## Density of states near the Fermi level, formation energy, volume per atom and Fermi velocity across a set of crystals of space group P-3m1

Here we look at 6 crystals of space group P-3m1. For each one, the table gives the density of states near the Fermi level, formation energy, volume per atom and Fermi velocity, calculated with PBEsol using Quantum ESPRESSO.

| crystal | DOS within 0.2 eV of the Fermi level (states/eV per atom) | formation energy (eV/atom) | volume per atom (Å³) | mean Fermi velocity (×10⁵ m/s) |
|---|---|---|---|---|
| LiAuSn2 | 0.354 | -0.318 | 21.76 | 9.885 |
| NiCuSb2 | 0.388 | -0.162 | 17.86 | 7.282 |
| MnHgTe2 | 0.525 | -0.080 | 25.65 | 4.032 |
| Pd2Pt | 1.949 | -0.016 | 14.69 | 3.111 |
| CuAu2 | 0.281 | -0.002 | 15.32 | 11.489 |
| RuMo | 0.878 | 0.120 | 14.38 | 4.461 |

Among these crystals, the volume per atom is largest for MnHgTe2, where it reaches 25.65 Å³. It is smallest for RuMo, at 14.38 Å³. As a rule, crystals with a larger volume per atom have a lower formation energy, though the rule does not hold in every case. One exception is given by MnHgTe2 and LiAuSn2, with values of volume per atom of 25.65 Å³ and 21.76 Å³ and values of formation energy of -0.080 eV/atom and -0.318 eV/atom. Here the crystal with the larger volume per atom, MnHgTe2, has the higher formation energy.